These 8 silver-doped crystals that contain selenium are listed with their change in volume per atom and maximum gap near the Fermi level, which we calculated with PBEsol in the unnamed code.

| crystal | crystal structure | defect | change in volume (%) | max. gap near the Fermi level (eV) |
|---|---|---|---|---|
| Sn2Pb4Te5Se | P3m1 | Ag-doped, cell of 36 atoms | -2.025 | 0.399 |
| MnGa2Se4 | I-4 | Ag-doped, cell of 35 atoms | -0.389 | 0.615 |
| Zn4CdTe4Se | Imm2 | Ag-doped, cell of 50 atoms | -0.555 | 1.008 |
| ZnSe | wurtzite | Ag-doped, cell of 36 atoms | 0.621 | 1.101 |
| CuBSe2 | I-42d | Ag-doped, cell of 40 atoms | 1.281 | 1.379 |
| MgSe | wurtzite | Ag-doped, cell of 48 atoms | 0.005 | 2.068 |
| BeSe | zinc blende | Ag-doped, cell of 54 atoms | 1.645 | 2.092 |
| KLiSe | P4/nmm | Ag-doped, cell of 48 atoms | 0.455 | 2.344 |

Ag-doped KLiSe has the largest maximum gap near the Fermi level in the table, 2.344 eV, while Ag-doped Sn2Pb4Te5Se has the smallest, 0.399 eV. Sort by change in volume per atom and the maximum gap near the Fermi level mostly climbs along, though a few crystals step out of line. Take Ag-doped ZnSe and Ag-doped MgSe: the change in volume per atom is larger for Ag-doped ZnSe (0.621 % against 0.005 %), but the maximum gap near the Fermi level is smaller (1.101 eV against 2.068 eV). The same thing happens with Ag-doped CuBSe2 and Ag-doped KLiSe. Ag-doped CuBSe2 has the larger change in volume per atom of the two, 1.281 % compared with 0.455 %, and still its maximum gap near the Fermi level of 1.379 eV is smaller than that of Ag-doped KLiSe, which is 2.344 eV.